## Volume per atom, density and minimum optical phonon frequency of crystals that contain gallium

This table collects volume per atom, density and minimum optical phonon frequency for 9 crystals that contain gallium, each calculated with SevenNet-0 in SevenNet 0.13.0.

```
crystal      structure  volume per atom (Å³)  density (g/cm³)  min. optical phonon at Γ (cm⁻¹)
AlGaInP3            Cm                 22.50              3.7                            80.47
AlGa2AsP2         P3m1                 21.66              3.9                            66.51
AlGaAsN           P3m1                 17.17              4.5                            89.39
Al2Ga3Sb4As       Imm2                 28.73              4.8                            41.59
GaInAsP            R3m                 25.08              4.8                            64.38
VGaO4          P-42_1m                 10.53              4.9                          -105.80
Y3Sc2GaN6         P4mm                 13.05              5.4                          -193.43
AlGaAuSb3         Imm2                 30.47              6.0                            29.61
GaIn3N4           P3m1                 14.99              6.5                            60.05
```

The density is highest for GaIn3N4 and lowest for AlGaInP3, at 6.5 g/cm³ and 3.7 g/cm³ respectively. On the whole, minimum optical phonon frequency runs against density: where the density is higher, the minimum optical phonon frequency tends to be lower. The trend does not hold for GaIn3N4 and VGaO4. Although the density of GaIn3N4 is higher (6.5 g/cm³ versus 4.9 g/cm³), its minimum optical phonon frequency is higher (60.05 cm⁻¹ versus -105.80 cm⁻¹). The mean density is 4.1 g/cm³ among the 3 crystals that contain phosphorus and 5.3 g/cm³ among the others.

The table gives the phonon frequencies. Imaginary frequencies are written with a minus sign, and their presence means this form of the structure is not stable.